What follows is a table of mean nearest-neighbour distance and band gap for 9 crystals of space group P1, all of it calculated with PBE in Quantum ESPRESSO.

```
crystal       mean nearest-neighbour distance (Å)  band gap (eV)
Cd5Hg3Te6SeS                               2.7525            0.0
TiGe3As4O2                                 2.0838            0.3
Zr2N2O                                     2.0894            2.0
Y2AlGa2InN6                                2.0085            2.1
KLi2AuO2                                   2.0485            2.3
KIO3                                       2.0441            2.8
Na4MgZnSi2O8                               1.8569            3.5
HfSi2GeN4O2                                1.7431            3.7
Si3GeN4O2                                  1.6922            4.1
```

Of all the crystals in the table, Si3GeN4O2 has the largest band gap, 4.1 eV. The smallest band gap, 0.0 eV, belongs to Cd5Hg3Te6SeS. Crystals with a larger mean nearest-neighbour distance mostly turn out to have a smaller band gap. The rule does not hold for Zr2N2O compared with TiGe3As4O2. Its mean nearest-neighbour distance is larger (2.0894 Å versus 2.0838 Å), but its band gap is larger (2.0 eV versus 0.3 eV). The 3 crystals that contain silicon have a mean band gap of 3.8 eV, the others one of 1.6 eV. TiGe3As4O2 and Zr2N2O have almost the same mean nearest-neighbour distance, 2.0838 Å and 2.0894 Å, but clearly different band gaps: 0.3 eV and 2.0 eV.